Crystals that contain bromine: mean nearest-neighbour distance and maximum atomic spin moment

The table below lists the mean nearest-neighbour distance and maximum atomic spin moment of 6 crystals that contain bromine, as calculated with PBEsol in VASP. Calculations of this kind do not show whether all of these crystals can be made, and some of them exist only on paper.

```
crystal      structure  mean nearest-neighbour distance (Å)  max. spin moment of an atom (μB)
Sr3Mn2Br2O5     I4/mmm                               2.2993                               3.6
Fe2AsBr            R3m                               2.3362                               2.8
VMnP2Br2            Pm                               2.3209                               1.6
CoBr3        ReO3 type                               2.4318                               1.7
Cu2Br3            R-3c                               2.5599                               0.2
MnH4Br2O2         C2/m                               1.3988                               4.4
```

- The extremes of the mean nearest-neighbour distance in this set are Cu2Br3, at 2.5599 Å, and MnH4Br2O2, at 1.3988 Å, the former being the largest and the latter the smallest.
- A larger mean nearest-neighbour distance is usually accompanied by a smaller maximum atomic spin moment in this table.
- An exception is Fe2AsBr compared with VMnP2Br2. Its mean nearest-neighbour distance is larger: 2.3362 Å versus 2.3209 Å. Its maximum atomic spin moment is larger: 2.8 μB versus 1.6 μB.
- A similar mean nearest-neighbour distance does not imply a similar maximum atomic spin moment: Sr3Mn2Br2O5 and VMnP2Br2 have mean nearest-neighbour distances of 2.2993 Å and 2.3209 Å but maximum atomic spin moments of 3.6 μB and 1.6 μB.